The table lists transverse speed of sound, bulk modulus, volume per atom and Poisson's ratio for 13 crystals that contain lead, calculated with CHGNet 0.3.0 in the chgnet package.

| crystal | transverse speed of sound (km/s) | bulk modulus (GPa) | volume per atom (Å³) | Poisson's ratio |
|---|---|---|---|---|
| Mg2Pb (antifluorite) | 0.407 | 30.30 | 27.904 | 0.4863 |
| Ba3PbO (Pm-3m) | 1.204 | 32.66 | 34.214 | 0.3746 |
| Ti3WPb3O12 (R3) | 1.141 | 36.48 | 18.381 | 0.4091 |
| Pb4TeSe3 (Pm-3m) | 0.647 | 37.91 | 31.266 | 0.4575 |
| Sr3PbO (Pm-3m) | 1.695 | 51.05 | 28.423 | 0.3555 |
| Sr2MnPbO6 (P-3m1) | 1.495 | 52.27 | 15.317 | 0.3858 |
| Ca3PbO (Pm-3m) | 1.976 | 63.10 | 23.422 | 0.3631 |
| WSn3Pb3O12 (R3) | 2.190 | 93.06 | 14.397 | 0.3145 |
| ZrFe2PbO6 (R3) | 2.245 | 108.67 | 12.614 | 0.3599 |
| SnPbO3 (cubic perovskite) | 2.507 | 136.52 | 14.054 | 0.3209 |
| TiRu2PbO6 (R3) | 1.741 | 141.67 | 12.090 | 0.4229 |
| HfPbO3 (cubic perovskite) | 2.443 | 169.68 | 14.335 | 0.3420 |
| Hf2SiPbO8 (P2) | 2.972 | 203.94 | 11.599 | 0.3344 |

In general, where the Poisson's ratio is higher, the transverse speed of sound is lower. TiRu2PbO6 and Ba3PbO deviate from this tendency. TiRu2PbO6 has the higher Poisson's ratio of the two (0.4229 against 0.3746), yet its transverse speed of sound is higher than that of Ba3PbO (1.741 km/s against 1.204 km/s). The largest value of Poisson's ratio is found for Mg2Pb, the smallest for WSn3Pb3O12. The two values are 0.4863 and 0.3145. For Ca3PbO 0.3631, Sr3PbO 0.3555, Ba3PbO 0.3746, which differ only in one element from successive periods of the same group, the Poisson's ratio follows no single trend.